The following table summarizes the outward shift of the neighbours and density of states near the Fermi level calculated for 7 point defects in crystals that contain silicon, where every calculation used PBE in CP2K.

```
crystal      crystal structure                                                                          defect  mean outward shift of neighbours (Å)  DOS within 0.4 eV of the Fermi level (states/eV per atom)
TiTa2Si4Ge2                 C2                                                    Ta vacancy, cell of 26 atoms                                 −0.05                                                      0.342
CoAuSi4                   C2/m  Si-on-Au antisite, −0.8% biaxial strain in the (10-10) plane, cell of 24 atoms                                 −0.04                                                      0.322
Ta2Si             antifluorite                                                    Ta vacancy, cell of 23 atoms                                 −0.04                                                      0.632
CoNiSi4                   Pmmn                                             Co-on-Ni antisite, cell of 24 atoms                                 −0.02                                                      0.243
PdRuSi4                   R-3m                                             Pd-on-Ru antisite, cell of 24 atoms                                  0.05                                                      0.279
WSiGe                     I4mm                                              Ge-on-W antisite, cell of 27 atoms                                  0.06                                                      0.252
SiGe2Pb                   P3m1                     Pb-on-Ge antisite (next to 3 Ge and 1 Si), cell of 36 atoms                                  0.18                                                      0.145
```

Across the table, the outward shift of the neighbours generally runs opposite to the density of states near the Fermi level: where the density of states near the Fermi level is higher, the outward shift of the neighbours is usually smaller. Not all pairs follow the trend. For the Ta vacancy in Ta2Si, the density of states near the Fermi level is higher than for the Ta vacancy in TiTa2Si4Ge2 (0.632 states/eV per atom against 0.342 states/eV per atom), while the outward shift of the neighbours of the Ta vacancy in Ta2Si (−0.04 Å) is larger than that of the Ta vacancy in TiTa2Si4Ge2 (−0.05 Å). Among the crystals in the table, the Ta vacancy in Ta2Si has the highest density of states near the Fermi level (0.632 states/eV per atom), whereas the Pb-on-Ge antisite in SiGe2Pb has the lowest (0.145 states/eV per atom).